For 14 crystals of space group F-43m, the transverse speed of sound and longitudinal speed of sound were calculated in SevenNet at the SevenNet-0 level and are listed below.

```
crystal	transverse speed of sound (km/s)	longitudinal speed of sound (km/s)
ZnAl4CuO8	4.065	8.0
ZnAl4CdO8	3.765	7.6
ScNbFe4	2.682	5.7
TiNbFe4	2.612	5.2
MnIn4FeO8	2.579	5.5
TiNbCo4	2.564	5.7
LaScAl4	2.478	5.3
Li4NiF7	2.152	5.0
LiYRhSb	1.751	4.4
InCu4Ag	1.733	4.1
TaNbMo4	1.601	4.8
TaNbMn4	1.552	4.7
V4GaTe8	1.358	2.2
NaLuRhSb	1.279	3.5
```

The highest transverse speed of sound in the table belongs to ZnAl4CuO8 (4.065 km/s), the lowest to NaLuRhSb (1.279 km/s). By and large, longitudinal speed of sound increases along with transverse speed of sound across these crystals. One exception: TiNbFe4 has the higher transverse speed of sound (2.612 km/s against 2.564 km/s for TiNbCo4), yet its longitudinal speed of sound (5.2 km/s) is lower than that of TiNbCo4 (5.7 km/s). Averaged over the 3 crystals that contain oxygen, the transverse speed of sound is 3.470 km/s, against 1.978 km/s for the rest.